# Crystals that contain sodium: calculated band gaps

We calculated the band gaps of 12 crystals that contain sodium with HSE03 in the unnamed plane-wave code. The table gives the values. All structures used here had first been relaxed with PBEsol. The column for mean atomic mass was filled in from the formulas, not from the calculations.

```
crystal        structure  mean atomic mass (u)  band gap (eV)
Na2GaCoO4           C2/m                    30          3.968
NaCuH2O2              C2                    20          3.370
NaCuH2Se2             C2                    41          2.921
NaBiS2              R-3m                    74          1.979
NaLaTi2O6         P4/mmm                    35          3.229
NaLiSe2             P3m1                    47          1.063
Cs2NaYBr6          Fm-3m                    86          5.255
NaV2O5              Pmmn                    26          0.966
NaLiLa2Ti4O12     I4/mmm                    35          3.253
Na8Ti3SnO12           C2                    27          4.421
NaCuH2S2              C2                    25          3.609
NaCr3N             P-4m2                    39          0.000
```

No clear connection between the mean atomic mass and the band gap was found in this set. Along NaCuH2O2 3.370 eV, NaCuH2S2 3.609 eV, NaCuH2Se2 2.921 eV, where only one element changed, going down its group, the band gap showed no steady rise or fall.